Transverse speed of sound, formation energy and bulk modulus of crystals that contain cadmium, calculated values

For 13 crystals that contain cadmium, we calculated the transverse speed of sound, formation energy and bulk modulus with PBEsol, using VASP. The results are given below.

```
crystal      structure  transverse speed of sound (km/s)  formation energy (eV/atom)  bulk modulus (GPa)
ZnCd2N2         I4/mmm                              1.98                       0.402              110.58
CdPbP2           P-4m2                              1.97                       0.131               57.03
AlCd              R-3m                              1.74                       0.109               69.18
MgCd            P4/mmm                              1.47                      −0.114               49.96
In2CdSnAs4       I-42m                              2.12                      −0.141               55.24
CdHg4Te5          Imm2                              1.37                      −0.188               41.83
Cd2TeSe           P3m1                              1.56                      −0.450               45.91
Cd2SeS           P-4m2                              1.76                      −0.583               56.89
Mg3Cd3Te5Se       P3m1                              1.61                      −0.629               40.16
MgZnCd2Se4         R3m                              1.86                      −0.733               52.91
Mg3Cd3SeS5        P3m1                              2.15                      −0.969               57.85
CdPb2Cl6         P-31m                              1.51                      −1.103               38.21
ZnCdO2          P4/mmm                              2.69                      −1.120              160.73
```

Of the crystals in the table, ZnCd2N2 has the highest formation energy (0.402 eV/atom) and ZnCdO2 the lowest formation energy (−1.120 eV/atom). Ordering the crystals by bulk modulus does not produce a recognizable trend in the formation energy. CdPbP2 and Cd2SeS have nearly the same bulk modulus (57.03 GPa and 56.89 GPa) but clearly different values of the formation energy (0.131 eV/atom and −0.583 eV/atom).